Calculation record: maximum atomic spin moment and gap between filled and empty levels of gold-doped crystals that contain oxygen

For 7 gold-doped crystals that contain oxygen, the maximum atomic spin moment and gap between filled and empty levels were calculated with r2SCAN, using GPAW 26.7.0, and are listed below.

| crystal | crystal structure | defect | max. spin moment of an atom (μB) | gap between filled and empty levels (eV) |
|---|---|---|---|---|
| Mg2Sn3O8 | P6_3mc | Au-doped, cell of 26 atoms | 0.47 | 0.00 |
| MgO | rock salt | Au-doped, cell of 32 atoms | 0.52 | 0.85 |
| AlCuO2 | R-3m | Au-doped, cell of 28 atoms | 0.79 | 0.66 |
| Al2O3 | R-3c | Au-doped, cell of 40 atoms | 0.91 | 1.28 |
| TiZn2O4 | P4_322 | Au-doped, cell of 28 atoms | 0.50 | 0.21 |
| MgSiO3 | C2/c | Au-doped, cell of 40 atoms | 0.57 | 0.89 |
| ZnSiO3 | R-3 | Au-doped, cell of 40 atoms | 0.53 | 0.00 |

Ordering the crystals by gap between filled and empty levels shows that the maximum atomic spin moment is generally larger where the gap between filled and empty levels is larger. Au-doped TiZn2O4 and Au-doped ZnSiO3 depart from this tendency. The gap between filled and empty levels of Au-doped TiZn2O4 is larger (0.21 eV against 0.00 eV), but its maximum atomic spin moment is smaller (0.50 μB against 0.53 μB).